The table below lists the density and mean nearest-neighbour distance of 11 crystals that contain hafnium, as calculated with vdW-DF-cx in SIESTA 5.4.2. The mean atomic mass did not come from the calculations. It was obtained directly from the formula of each crystal.

```
crystal                    mean atomic mass (u)  density (g/cm³)  mean nearest-neighbour distance (Å)
Hf2SnS6 (C2/m)                            74.23             5.60                                2.528
HfSiC2 (R3m)                              57.65             7.23                                1.981
HfSiO4 (Cmmm)                             45.10             7.31                                1.859
SrHfO3 (cubic perovskite)                 62.82             7.47                                2.230
HfO2 (P4_2/mnm)                           70.16             9.29                                2.084
HfPbO3 (P4mm)                             86.74            10.15                                2.160
HfNiGe (half-Heusler)                    103.27            10.43                                2.521
HfMo2CN2 (P3m1)                           68.40            10.62                                2.168
Hf3TiN4 (R-3m)                            79.92            11.98                                2.221
HfNi2 (cubic Laves)                       98.63            12.22                                2.562
Hf3Zn (Pmm2)                             150.21            12.64                                2.976
```

The mean atomic mass and the mean nearest-neighbour distance generally rose together: a higher mean atomic mass mostly went with a larger mean nearest-neighbour distance. This tendency did not hold for HfPbO3 and SrHfO3. Although HfPbO3 had the higher mean atomic mass (86.74 u against 62.82 u), its mean nearest-neighbour distance of 2.160 Å was smaller than the 2.230 Å of SrHfO3. No crystal in the table exceeded Hf3Zn in mean nearest-neighbour distance (2.976 Å), and none fell below HfSiO4 (1.859 Å).